Calculated substitution energy, change in volume per atom and distance to the site's neighbours for lanthanum-doped crystals

The table below lists the substitution energy, change in volume per atom and distance to the site's neighbours of 7 lanthanum-doped crystals, all calculated with PBE in VASP.

| crystal | crystal structure | defect | substitution energy (eV) | change in volume (%) | mean distance to neighbours (Å) |
|---|---|---|---|---|---|
| Mg2Zr3O8 | P6_3mc | La-doped, cell of 26 atoms | 3.4 | 0.9 | 2.38 |
| ZrHfO4 | P-4m2 | La-doped, cell of 24 atoms | 2.8 | 5.4 | 2.41 |
| Sr2ZrHfO6 | I4/m | La-doped, cell of 40 atoms | 0.6 | 0.0 | 2.66 |
| Y3ScO6 | R3 | La-doped, cell of 30 atoms | 0.4 | 1.2 | 2.45 |
| ScTaO4 | C2/c | La-doped, cell of 24 atoms | 0.0 | 5.8 | 2.44 |
| SrCa2MgSi2 | P2_1/c | La-doped, cell of 24 atoms | −0.1 | 0.6 | 3.33 |
| RbCu4S3 | P4/mmm | La-doped, cell of 32 atoms | −1.4 | −5.6 | 3.56 |

Of all the crystals in the table, La-doped Mg2Zr3O8 has the highest substitution energy, at 3.4 eV, and La-doped RbCu4S3 has the lowest, at −1.4 eV. Crystals with a higher substitution energy tend to have a smaller distance to the site's neighbours. The tendency does not hold everywhere. Compared with La-doped ScTaO4, La-doped Sr2ZrHfO6 has a higher substitution energy (0.6 eV against 0.0 eV) but a larger distance to the site's neighbours (2.66 Å against 2.44 Å).

All defects are treated as neutral, with energies given for atoms exchanged with the pure elements.